Calculated change in volume per atom, distance to the site's neighbours, substitution energy and maximum gap near the Fermi level for point defects in crystals that contain silicon

The table below lists change in volume per atom, distance to the site's neighbours, substitution energy and maximum gap near the Fermi level for 6 point defects in crystals that contain silicon. All values were calculated with PBEsol in GPAW.

```
crystal   crystal structure                                                                defect  change in volume (%)  mean distance to neighbours (Å)  substitution energy (eV)  max. gap near the Fermi level (eV)
Si3Ge5                   Cm                                            In-doped, cell of 32 atoms                  1.67                             2.56                       0.8                               0.232
SiC                wurtzite  B-doped, −0.75% biaxial strain in the (0001) plane, cell of 36 atoms                 -0.58                             1.74                       2.2                               1.976
SiGe               wurtzite                                            Al-doped, cell of 36 atoms                  0.53                             2.45                       0.4                               0.294
Si4Ge5Sn                 Cm                                             B-doped, cell of 30 atoms                 -2.93                             2.13                       0.8                               0.204
Si2Ge                    Cm                                            Ga-doped, cell of 24 atoms                  0.71                             2.41                       0.5                               0.252
Si                  diamond                                             B-doped, cell of 32 atoms                 -2.96                             2.06                       0.6                               0.405
```

The distance to the site's neighbours ranges from 1.74 Å for B-doped SiC to 2.56 Å for In-doped Si3Ge5. Crystals with a larger change in volume per atom mostly have a larger distance to the site's neighbours as well. It is a tendency, not a strict rule. B-doped SiC and B-doped Si4Ge5Sn go against this. B-doped SiC has the larger change in volume per atom, -0.58 % against -2.93 %. Yet its distance to the site's neighbours is smaller, 1.74 Å against 2.13 Å.

All defects here are neutral, and the energies assume atoms are exchanged with the pure elements.